# Crystals that contain zinc: calculated volume per atom, elastic constant C33 and elastic constant C44

The following table gives calculated volume per atom, elastic constant C33 and elastic constant C44 for 18 crystals that contain zinc. The calculations used PBEsol and were carried out in the unnamed code.

| crystal | structure | volume per atom (Å³) | C33 (GPa) | C44 (GPa) |
|---|---|---|---|---|
| NbZnAu6 | P4/mmm | 16.85 | 257.63 | 52 |
| ZnAl2SiAs4 | I-42m | 22.07 | 110.84 | 54 |
| MgZnCuO3 | P3m1 | 11.59 | 195.30 | 30 |
| Zn4CdTeSe4 | R3m | 24.47 | 108.29 | 19 |
| ZnInAsSe | R3m | 25.45 | 105.71 | 23 |
| TiZnCo6C2 | P4/mmm | 10.07 | 467.84 | 93 |
| Zn3CdO4 | P-4m2 | 12.72 | 160.77 | 44 |
| Zn2AlAgTe4 | I-42m | 28.89 | 67.46 | 28 |
| CaZnO2 | P3m1 | 14.38 | 128.78 | 20 |
| ZnPt | P4/mmm | 13.95 | 241.00 | 89 |
| ZnSnAsP | R3m | 23.55 | 113.78 | 25 |
| Zn3CdTe2Se2 | P3m1 | 26.52 | 102.64 | 17 |
| HfZn2Ge | P4/mmm | 15.80 | 157.86 | 63 |
| Mg3ZnC4N8 | R-3m | 10.76 | 387.89 | 5 |
| Zn2AlAgSe4 | I-42m | 23.20 | 82.12 | 32 |
| NaZnGe | P4/nmm | 19.87 | 51.63 | 23 |
| Zn3Be2SeS4 | R3m | 17.76 | 168.32 | 34 |
| ZnCdHgTe3 | P3m1 | 32.14 | 75.56 | 14 |

- Sorting by elastic constant C33 and by volume per atom gives broadly opposite orders, since crystals with a higher elastic constant C33 tend to have a smaller volume per atom.
- A counterexample: ZnInAsSe (elastic constant C33 105.71 GPa, volume per atom 25.45 Å³) and NaZnGe (elastic constant C33 51.63 GPa, volume per atom 19.87 Å³). The elastic constant C33 of ZnInAsSe is higher, yet its volume per atom is larger.
- NbZnAu6 and Zn3CdO4 are a further exception. The elastic constant C33 is higher for NbZnAu6 (257.63 GPa) than for Zn3CdO4 (160.77 GPa), but the volume per atom does not follow, since 16.85 Å³ for NbZnAu6 is larger than 12.72 Å³ for Zn3CdO4.
- The largest volume per atom in the table belongs to ZnCdHgTe3, and the smallest volume per atom belongs to TiZnCo6C2.